**Results for point defects in crystals that contain titanium: density of states near the Fermi level, substitution energy and change in volume per atom**

I ran PBEsol calculations in the unnamed code for 7 point defects in crystals that contain titanium, and the table gives the resulting density of states near the Fermi level, substitution energy and change in volume per atom.

```
crystal	crystal structure	defect	DOS within 0.4 eV of the Fermi level (states/eV per atom)	substitution energy (eV)	change in volume (%)
TiB2	P6/mmm	Sc-doped, cell of 24 atoms	0.13	0.72	1.9
TiNbSi4	F222	Hf-doped, cell of 36 atoms	0.27	0.25	1.1
Ti2AlN	P6_3/mmc	Co-doped, cell of 32 atoms	0.49	1.34	-1.2
TiIr3	Cu3Au type	Hf-doped, cell of 32 atoms	0.73	-0.06	1.0
Ti2Sn	P6_3/mmc	Hf-doped, cell of 36 atoms	0.89	-0.01	0.7
Ti	hcp	Zr-doped, cell of 36 atoms	1.22	0.22	1.0
TiCo2	cubic Laves	Pt-doped, cell of 24 atoms	1.40	-0.31	2.4
```

Crystals with a higher substitution energy mostly had a lower density of states near the Fermi level. One exception was Zr-doped Ti: its substitution energy was higher than that of Hf-doped TiIr3 (0.22 eV against −0.06 eV), yet its density of states near the Fermi level was higher (1.22 states/eV per atom against 0.73 states/eV per atom). The substitution energy ranged from −0.31 eV for Pt-doped TiCo2 up to 1.34 eV for Co-doped Ti2AlN.

These were neutral defects, and the energies assumed atoms exchanged with the pure elements.